# Calculated distance to the site's neighbours and change in volume per atom for point defects in crystals that contain tellurium

This covers 6 point defects in crystals that contain tellurium. For each one the table gives distance to the site's neighbours and change in volume per atom, calculated with PET-OMat-S in UPET.

```
crystal	crystal structure	defect	mean distance to neighbours (Å)	change in volume (%)
GaIn2Te3	P-3m1	Sn-doped, cell of 24 atoms	3.14	2.263
Zn5CdTe6	Cm	I-doped, cell of 24 atoms	2.95	1.983
CrTe	NiAs type	16.7% Br	2.92	1.599
CdHgTeSe	R3m	In-doped, cell of 28 atoms	2.79	0.488
Ga2TeSe2	I4_1md	Sb-doped, cell of 30 atoms	2.66	-0.163
Pt3Te4	R-3m	Se-doped, cell of 28 atoms	2.61	-0.801
```

The largest distance to the site's neighbours in the table belongs to Sn-doped GaIn2Te3 (3.14 Å). The smallest belongs to Se-doped Pt3Te4 (2.61 Å). Every crystal has the same rank for distance to the site's neighbours as for change in volume per atom.